For 9 crystals that contain iodine, the longitudinal speed of sound, shear modulus, volume per atom and transverse speed of sound were calculated in VASP 6.6.1 with PBEsol. The results are tabulated here.

```
crystal       structure  longitudinal speed of sound (km/s)  shear modulus (GPa)  volume per atom (Å³)  transverse speed of sound (km/s)
KI            rock salt                                 2.5                    6                43.148                               1.4
Cu2ICl            P-4m2                                 3.6                   13                22.285                               1.6
K2HI             P4/mmm                                 3.1                    7                36.952                               1.7
CsKAg4IBrCl4         Pm                                 1.8                    3                30.122                               0.9
AgBiPI              R3m                                 3.0                   12                25.711                               1.3
CsAg2I3            Cmcm                                 1.9                    5                38.590                               1.0
KLiI2            P4/mmm                                 2.7                    8                35.824                               1.5
KI            CsCl type                                 2.6                    7                37.884                               1.4
Sr2PI              R-3m                                 3.7                   20                33.440                               2.2
```

Where the longitudinal speed of sound is higher, the shear modulus is usually higher too. K2HI runs against this: its longitudinal speed of sound is higher than that of KLiI2 (3.1 km/s against 2.7 km/s), yet its shear modulus is lower (7 GPa against 8 GPa). Mean longitudinal speed of sound: 2.2 km/s for the 3 crystals that contain silver, 3.0 km/s for the rest.